# Mean nearest-neighbour distance and minimum direct gap of single layers

Below you find the mean nearest-neighbour distance and minimum direct gap of 9 single layers. None of these values were measured. They were calculated with PBE+D3 in Quantum ESPRESSO.

\begin{tabular}{lrr}
\hline
crystal & mean nearest-neighbour distance (Å) & minimum direct gap (eV) \\
\hline
SrPbPI & 3.00 & 1.13 \\
In2S3 & 2.59 & 1.28 \\
SrPbPBr & 2.91 & 1.36 \\
SrPbPCl & 2.84 & 1.49 \\
InTe & 2.83 & 1.52 \\
GeS2 & 2.26 & 1.63 \\
Ga2SeS & 2.42 & 2.23 \\
CdSnO2 & 2.23 & 2.37 \\
CdGeCl6 & 2.38 & 2.56 \\
\hline
\end{tabular}

Which crystal has the largest minimum direct gap? The answer is CdGeCl6, with 2.56 eV. The smallest minimum direct gap is found for SrPbPI, with 1.13 eV. A pattern appears when we sort by mean nearest-neighbour distance. As the mean nearest-neighbour distance becomes larger, the minimum direct gap mostly becomes smaller. Some crystals may break the pattern. Take SrPbPCl and In2S3 as a counterexample. Their mean nearest-neighbour distance values are 2.84 Å and 2.59 Å. Their minimum direct gap values are 1.49 eV and 1.28 eV. So SrPbPCl has the larger mean nearest-neighbour distance, but its minimum direct gap is larger. Let us compare averages. The 3 crystals that contain lead have a mean minimum direct gap of 1.33 eV. The rest have a mean minimum direct gap of 1.93 eV. A similar mean nearest-neighbour distance does not mean a similar minimum direct gap. GeS2 has 2.26 Å and CdSnO2 has 2.23 Å. Yet their minimum direct gap values are 1.63 eV and 2.37 eV.